**Computed formation energy and volume per atom for crystals that contain erbium**

The table collects PBE results from VASP for the formation energy and volume per atom of 7 crystals that contain erbium. Unlike the other columns, the mean atomic mass comes directly from the formula rather than from the calculations.

| crystal | structure | formation energy (eV/atom) | volume per atom (Å³) | mean atomic mass (u) |
|---|---|---|---|---|
| Pr3Er5Ni2Sn2 | F-43m | -0.39 | 26.66 | 134.49 |
| Er4FeGe | P4/mcc | -0.28 | 24.08 | 132.92 |
| ErNi9Ge2 | I4_1/amd | -0.34 | 12.63 | 70.06 |
| Er4Ni5Ge6 | Cmc2_1 | -0.60 | 17.84 | 93.22 |
| Er3Cr4Pd8 | Fm-3m | -0.36 | 17.37 | 104.07 |
| Er4Al6FeSi6 | Im-3m | -0.45 | 17.11 | 62.08 |
| Er3Al2Co13 | R-3m | -0.20 | 13.66 | 73.44 |

In most cases, the crystal with the higher mean atomic mass also has the larger volume per atom. ErNi9Ge2 departs from this trend: its mean atomic mass is higher than that of Er4Al6FeSi6 (70.06 u against 62.08 u), yet its volume per atom is smaller (12.63 Å³ against 17.11 Å³). Pr3Er5Ni2Sn2 has the largest volume per atom in the table (26.66 Å³), and ErNi9Ge2 has the smallest volume per atom (12.63 Å³).

The densities here are likely slightly too low, since PBE usually gives volumes slightly above the measured ones.